Calculated with PBE in VASP, the distance to the site's neighbours and change in volume per atom of 8 point defects in crystals that contain silicon are summarized in the following table.

| crystal | crystal structure | defect | mean distance to neighbours (Å) | change in volume (%) |
|---|---|---|---|---|
| Pt4Si3Ge | Pm | 16.7% Bi, −3% biaxial strain in the (001) plane | 3.019 | 14.21 |
| SiGe | Imm2 | 20% As | 2.516 | 1.15 |
| ZnSiN2 | R3m | Cu-doped, −1% biaxial strain in the (0001) plane, cell of 28 atoms | 1.994 | 0.12 |
| ZrTiSi4 | F222 | Sc-doped, cell of 36 atoms | 2.761 | -0.17 |
| Ta3Mo3Si2C4 | P-3m1 | 11.1% V | 2.053 | -0.56 |
| TaSiC2 | P3m1 | 11.1% V | 1.962 | -1.31 |
| Si6GeSn5 | P3m1 | Ga-doped, cell of 36 atoms | 2.497 | -1.44 |
| SiGeO4 | P2_1 | B-doped, cell of 24 atoms | 1.466 | -5.65 |

Among the crystals listed, the largest change in volume per atom is found for Pt4Si3Ge with 16.7% Bi, at 14.21 %, while B-doped SiGeO4 has the smallest, at -5.65 %. A larger distance to the site's neighbours is, for most entries, accompanied by a larger change in volume per atom. For Ga-doped Si6GeSn5 and Cu-doped ZnSiN2, the trend does not hold: the distance to the site's neighbours is 2.497 Å for Ga-doped Si6GeSn5 and 1.994 Å for Cu-doped ZnSiN2, whereas the change in volume per atom is -1.44 % and 0.12 %, respectively, so the change in volume per atom of Ga-doped Si6GeSn5 is smaller.